# Computed Fermi velocity and density of states near the Fermi level across crystals that contain tungsten

The table lists the Fermi velocity and density of states near the Fermi level of 6 crystals that contain tungsten, calculated with PBE in ABINIT. The crystal structures were relaxed beforehand with r2SCAN.

\begin{tabular}{lrr}
\hline
crystal & mean Fermi velocity (×10⁵ m/s) & DOS within 0.2 eV of the Fermi level (states/eV per atom) \\
\hline
WN (zinc blende) & 4.80 & 0.924 \\
WN (wurtzite) & 3.90 & 0.691 \\
WN (rock salt) & 8.17 & 0.654 \\
WN (WC type) & 7.12 & 0.510 \\
TiWSi2 (Pmm2) & 5.86 & 0.409 \\
WSiC2 (R3m) & 3.45 & 0.387 \\
\hline
\end{tabular}

Across the table, the Fermi velocity says little about the density of states near the Fermi level.